Computed minimum direct gap, mean nearest-neighbour distance and effective electron mass of crystals of four elements

All values in the following table come from r2SCAN calculations in the unnamed plane-wave code and give the minimum direct gap, mean nearest-neighbour distance and effective electron mass of 12 crystals of four elements.

```
crystal     structure  minimum direct gap (eV)  mean nearest-neighbour distance (Å)  electron mass (mₑ)
LuScB2O6          R-3                      5.0                               1.5382               1.869
La2ZrPbO6         R32                      2.1                               2.1812               1.766
CaMgC2O6          R-3                      6.2                               1.4740               1.663
KInP2S7            C2                      2.5                               2.2083               1.576
Y2ScAlO6         C2/m                      4.8                               1.9837               0.976
La2ScAlO6        C2/m                      4.6                               2.0258               0.917
SrSc2ZrO6      P4/mmm                      1.7                               2.1307               0.852
TaNbAg2O6          R3                      2.4                               2.0228               0.766
Na2TaNbO6          R3                      3.3                               2.0050               0.761
La2ScInO6      P2_1/c                      4.3                               2.1739               0.619
K2TaNbO6          R3m                      2.6                               2.0910               0.584
HfSi3Ge2N8         Cc                      3.5                               1.7692               0.421
```

- Of all the crystals in the table, CaMgC2O6 has the largest minimum direct gap at 6.2 eV, while SrSc2ZrO6 has the smallest at 1.7 eV.
- The mean nearest-neighbour distance and the minimum direct gap broadly move in opposite directions here, with a larger mean nearest-neighbour distance typically paired with a smaller minimum direct gap.
- One exception to this is La2ScInO6, which has a larger mean nearest-neighbour distance than TaNbAg2O6 (2.1739 Å against 2.0228 Å), yet its minimum direct gap of 4.3 eV is larger than the 2.4 eV of TaNbAg2O6.
- La2ZrPbO6 and La2ScInO6 match closely in mean nearest-neighbour distance (2.1812 Å versus 2.1739 Å) but are well apart in minimum direct gap, where La2ZrPbO6 has 2.1 eV and La2ScInO6 has 4.3 eV.

Calculations of this kind do not tell us whether all of these crystals can actually be made, and some of them exist only on paper.